Results for crystals that contain gold: mean nearest-neighbour distance and minimum direct gap

The table below lists the mean nearest-neighbour distance and minimum direct gap I have calculated so far for 11 crystals that contain gold, using HSE06 in VASP. Unlike the other columns, the mean atomic mass needs no calculation beyond the formula.

| crystal | structure | mean atomic mass (u) | mean nearest-neighbour distance (Å) | minimum direct gap (eV) |
|---|---|---|---|---|
| LaScAu2O4 | C2/m | 80.23 | 2.07 | 3.4 |
| ScAuS2 | R-3m | 76.51 | 2.36 | 3.1 |
| SrAu2SiS4 | I222 | 79.74 | 2.30 | 2.8 |
| AuIrS2 | R-3m | 113.33 | 2.32 | 2.6 |
| LaAuS2 | Pnnm | 100.00 | 2.46 | 2.5 |
| LaAuSe2 | Pnnm | 123.46 | 2.59 | 2.4 |
| ScInAu2S4 | P222_1 | 85.24 | 2.37 | 2.4 |
| LaAuTe2 | Pnnm | 147.77 | 2.77 | 2.2 |
| Ba2AuAs | Heusler | 136.64 | 3.46 | 1.3 |
| Sr2AuAs | Heusler | 111.78 | 3.31 | 1.1 |
| Ca2AuAs | Heusler | 88.01 | 3.15 | 0.3 |

I find the largest mean nearest-neighbour distance for Ba2AuAs, at 3.46 Å, and the smallest mean nearest-neighbour distance for LaScAu2O4, at 2.07 Å. As far as I can see, the mean nearest-neighbour distance tends to run against the minimum direct gap: where the minimum direct gap is larger, the mean nearest-neighbour distance is usually smaller. The trend does not hold for Ba2AuAs and Ca2AuAs. Although the minimum direct gap of Ba2AuAs is larger (1.3 eV compared with 0.3 eV), its mean nearest-neighbour distance of 3.46 Å is larger than the 3.15 Å of Ca2AuAs. Replacing one element by the members below it in its group raises the mean nearest-neighbour distance at every step: LaAuS2 2.46 Å, LaAuSe2 2.59 Å, LaAuTe2 2.77 Å. Calculations of this kind do not show whether all of these crystals can be made, and some of them exist only on paper.